### Computed density of states near the Fermi level, mean nearest-neighbour distance and formation energy of crystals of space group R32

All values in the following table come from r2SCAN calculations in the unnamed code and give the density of states near the Fermi level, mean nearest-neighbour distance and formation energy of 16 crystals of space group R32.

\begin{tabular}{lrrr}
\hline
crystal & DOS within 0.2 eV of the Fermi level (states/eV per atom) & mean nearest-neighbour distance (Å) & formation energy (eV/atom) \\
\hline
Ti3Al2Mo3 & 1.06 & 2.5642 & -0.290 \\
Ti3W5 & 1.00 & 2.5931 & 0.082 \\
IrRu5 & 0.81 & 2.6474 & -0.039 \\
Ta3Al2W3 & 0.81 & 2.6061 & -0.138 \\
Ta3P2C & 0.63 & 2.4260 & -0.587 \\
In5Sn & 0.48 & 3.2788 & 0.060 \\
TaW2N3 & 0.46 & 2.1991 & -0.554 \\
Ti3W3Sb2 & 0.43 & 2.6218 & -0.156 \\
W5Mo3 & 0.40 & 2.5960 & 0.101 \\
Ni3S2 & 0.40 & 2.2367 & -0.447 \\
TiAl2BiO6 & 0.29 & 1.9465 & -2.547 \\
InCu5 & 0.28 & 2.5940 & 0.028 \\
Cu5Sn & 0.27 & 2.6029 & 0.048 \\
Au5Sn & 0.26 & 2.9298 & -0.013 \\
GaInSe3 & 0.12 & 2.6223 & -0.550 \\
Ta2VN3 & 0.04 & 2.1657 & -1.325 \\
\hline
\end{tabular}

The density of states near the Fermi level ranges from 0.04 states/eV per atom for Ta2VN3 up to 1.06 states/eV per atom for Ti3Al2Mo3. Knowing the formation energy of a crystal here does not tell you much about its density of states near the Fermi level, since the two are not related in any obvious way. For the 3 crystals that contain aluminium, the density of states near the Fermi level averages 0.72 states/eV per atom, whereas the other crystals come to 0.43 states/eV per atom on average.